**Crystals that contain selenium and their calculated formation energy, maximum zone-centre phonon frequency without LO shift, density and mean nearest-neighbour distance**

For 15 crystals that contain selenium, the formation energy, maximum zone-centre phonon frequency without LO shift, density and mean nearest-neighbour distance were obtained from PET-OMat-S calculations carried out in UPET, and the results are compiled below.

| crystal | structure | formation energy (eV/atom) | max. phonon at Γ, no LO shift (cm⁻¹) | density (g/cm³) | mean nearest-neighbour distance (Å) |
|---|---|---|---|---|---|
| ZnAu2SiSe4 | I-4 | -0.26 | 361.0 | 6.8 | 2.4315 |
| Ba2HfSe2S2 | I4/mmm | -1.89 | 324.4 | 5.5 | 2.7724 |
| In4CdP4Se | R3m | -0.30 | 312.4 | 4.7 | 2.5787 |
| BaSrZr2Se6 | P-6m2 | -1.53 | 283.4 | 5.1 | 2.8761 |
| Nb2ZnSe6 | P4_2/mnm | -0.48 | 255.1 | 5.5 | 2.5612 |
| MgHg2Te2Se | Imm2 | -0.45 | 249.5 | 6.2 | 2.7586 |
| Cd2SnSe2S | I4mm | -0.45 | 206.4 | 6.1 | 2.7481 |
| Ge8Se5S3 | C2/m | -0.20 | 180.6 | 5.1 | 2.7661 |
| HgPbSe2 | I4/mcm | -0.24 | 172.1 | 9.0 | 2.8868 |
| MnZnTeSe | P3m1 | -0.25 | 168.3 | 6.1 | 2.7591 |
| Ge2Pb3Se5 | R-3m | -0.40 | 166.5 | 7.2 | 2.9596 |
| Pb6Te3Se2S | C2/m | -0.48 | 139.8 | 7.8 | 3.1178 |
| Sn2PbTe2Se | P2_1/m | -0.38 | 136.6 | 6.7 | 3.1024 |
| CdSnSe2 | R-3m | -0.46 | 132.6 | 6.2 | 2.9276 |
| SnPb2Te2Se | Imm2 | -0.41 | 112.2 | 7.3 | 3.1245 |

The formation energies are not ordered in any evident manner by the densities. The upper end of the formation energy range is occupied by Ge8Se5S3 (-0.20 eV/atom) and the lower end by Ba2HfSe2S2 (-1.89 eV/atom).